Results for crystals of two elements: band gaps

The table lists the band gaps of 7 crystals of two elements, as calculated with r2SCAN in Quantum ESPRESSO. The geometries used here were obtained from an earlier relaxation with r2SCAN+rVV10. The mean atomic mass is derived from the chemical formula rather than from the calculations.

```
crystal  structure  mean atomic mass (u)  band gap (eV)
NiO2      fluorite                    30            0.0
CO2         rutile                    15            7.2
AlN       P6_3/mmc                    20            2.3
TiS2     CdI2 type                    37            0.2
CO2           Cmce                    15            7.2
CrF6           R-3                    24            2.2
NiO2     CdI2 type                    30            1.0
```

Where the band gap is larger, the mean atomic mass is usually lower. Not all crystals follow this pattern. For TiS2, the band gap is 0.2 eV and thus larger than the 0.0 eV of NiO2 (fluorite), while the mean atomic mass of TiS2 (37 u) is higher than that of NiO2 (fluorite) (30 u).